## Calculated density, elastic constant C12, elastic constant C13 and elastic constant C11 for crystals of three elements

For 14 crystals of three elements, the table gives the density, elastic constant C12, elastic constant C13 and elastic constant C11 calculated with PET-MAD-S 1.6 in UPET.

```
crystal            density (g/cm³)  C12 (GPa)  C13 (GPa)  C11 (GPa)
Au4BrN (I-4m2)                12.8         95       79.8         98
W2MoN3 (R3)                   11.8        133      264.4        322
MgReN2 (P6_3/mmc)             10.5        249       41.5        456
TaWO4 (I-4m2)                 10.4        113       38.5        627
SnPbBi2 (P-6m2)                7.7         59       10.1         48
Nb2PbO6 (P-31m)                6.2        127       56.9        231
HfSiGe2 (R3m)                  5.9         39       56.8         80
AlInO3 (P6_3/mmc)              5.8        156      139.2        315
SrHgBr3 (R3c)                  4.9         22       22.6         31
In5AsP4 (R3m)                  4.9         44       36.9        108
MgGaIn (I-4m2)                 4.8         35       38.5         43
AlInS3 (P6_3/mmc)              3.8         87       46.9        123
Al2GaP3 (I-4m2)                2.9         27       58.2        153
Li4PH (I4_1/a)                 1.1         18       12.5         45
```

Of all entries, Au4BrN has the highest density, at 12.8 g/cm³, and Li4PH the lowest, at 1.1 g/cm³. The table shows a tendency for a higher elastic constant C12 to go along with a higher density. Compared with Au4BrN, AlInO3 has the higher elastic constant C12 (156 GPa against 95 GPa), yet its density, at 5.8 g/cm³ against 12.8 g/cm³, is lower. AlInS3 and HfSiGe2 also run against the trend. With 87 GPa against 39 GPa, AlInS3 has the higher elastic constant C12, but its density of 3.8 g/cm³ is lower than the 5.9 g/cm³ found for HfSiGe2. Averaged over the 3 crystals that contain nitrogen, the density is 11.7 g/cm³. For the rest it is 5.3 g/cm³.